# Density of states near the Fermi level and degree of spin polarisation near the Fermi level for crystals that contain iron

The following 19 crystals that contain iron are listed with their density of states near the Fermi level and degree of spin polarisation near the Fermi level, as calculated in VASP with PBE. Mean atomic mass is fixed by the formula and is not a calculated quantity.

```json
[
  {"crystal": "MgFeO2 (R-3m)", "DOS within 0.2 eV of the Fermi level (states/eV per atom)": 0.45, "mean atomic mass (u)": 28.04, "degree of spin polarisation (%)": 100.00},
  {"crystal": "AlFe2W (Heusler)", "DOS within 0.2 eV of the Fermi level (states/eV per atom)": 0.79, "mean atomic mass (u)": 80.63, "degree of spin polarisation (%)": 89.76},
  {"crystal": "NaFeSn (P6_3/mmc)", "DOS within 0.2 eV of the Fermi level (states/eV per atom)": 1.22, "mean atomic mass (u)": 65.85, "degree of spin polarisation (%)": 70.82},
  {"crystal": "FeCo4 (Immm)", "DOS within 0.2 eV of the Fermi level (states/eV per atom)": 0.99, "mean atomic mass (u)": 58.32, "degree of spin polarisation (%)": 69.31},
  {"crystal": "Fe2CoNi (Pmm2)", "DOS within 0.2 eV of the Fermi level (states/eV per atom)": 1.04, "mean atomic mass (u)": 57.33, "degree of spin polarisation (%)": 68.47},
  {"crystal": "FeNi2Pt (P-3m1)", "DOS within 0.2 eV of the Fermi level (states/eV per atom)": 1.17, "mean atomic mass (u)": 92.08, "degree of spin polarisation (%)": 66.52},
  {"crystal": "Fe5Ni (P-3m1)", "DOS within 0.2 eV of the Fermi level (states/eV per atom)": 1.05, "mean atomic mass (u)": 56.32, "degree of spin polarisation (%)": 60.91},
  {"crystal": "Fe2Co3Cu3 (P4mm)", "DOS within 0.2 eV of the Fermi level (states/eV per atom)": 0.85, "mean atomic mass (u)": 59.89, "degree of spin polarisation (%)": 60.42},
  {"crystal": "MnFe2Ni5 (Pmmm)", "DOS within 0.2 eV of the Fermi level (states/eV per atom)": 0.90, "mean atomic mass (u)": 57.51, "degree of spin polarisation (%)": 56.77},
  {"crystal": "FeRuBi2O6 (C2/m)", "DOS within 0.2 eV of the Fermi level (states/eV per atom)": 0.55, "mean atomic mass (u)": 67.09, "degree of spin polarisation (%)": 52.68},
  {"crystal": "ScFeTe3 (cubic perovskite)", "DOS within 0.2 eV of the Fermi level (states/eV per atom)": 1.55, "mean atomic mass (u)": 96.72, "degree of spin polarisation (%)": 51.80},
  {"crystal": "Fe2CoNi2Pt5 (P4mm)", "DOS within 0.2 eV of the Fermi level (states/eV per atom)": 1.08, "mean atomic mass (u)": 126.34, "degree of spin polarisation (%)": 49.07},
  {"crystal": "Zn2FePd (P4/mmm)", "DOS within 0.2 eV of the Fermi level (states/eV per atom)": 0.49, "mean atomic mass (u)": 73.26, "degree of spin polarisation (%)": 47.44},
  {"crystal": "Fe3Ni2 (Fmmm)", "DOS within 0.2 eV of the Fermi level (states/eV per atom)": 0.92, "mean atomic mass (u)": 56.98, "degree of spin polarisation (%)": 40.20},
  {"crystal": "MnFe4Co3Pt2 (Pm)", "DOS within 0.2 eV of the Fermi level (states/eV per atom)": 0.60, "mean atomic mass (u)": 84.53, "degree of spin polarisation (%)": 34.93},
  {"crystal": "FePt2 (I4/mmm)", "DOS within 0.2 eV of the Fermi level (states/eV per atom)": 0.71, "mean atomic mass (u)": 148.67, "degree of spin polarisation (%)": 31.23},
  {"crystal": "MnFe3Ni4 (I4/mmm)", "DOS within 0.2 eV of the Fermi level (states/eV per atom)": 0.92, "mean atomic mass (u)": 57.16, "degree of spin polarisation (%)": 30.41},
  {"crystal": "MnFe2Pt (Pmm2)", "DOS within 0.2 eV of the Fermi level (states/eV per atom)": 0.81, "mean atomic mass (u)": 90.43, "degree of spin polarisation (%)": 19.02},
  {"crystal": "Fe2NiIr (P3m1)", "DOS within 0.2 eV of the Fermi level (states/eV per atom)": 1.40, "mean atomic mass (u)": 90.65, "degree of spin polarisation (%)": 10.90}
]
```

Density of states near the Fermi level: maximum 1.55 states/eV per atom (ScFeTe3), minimum 0.45 states/eV per atom (MgFeO2). In this table, mean atomic mass does not follow density of states near the Fermi level in any clear way.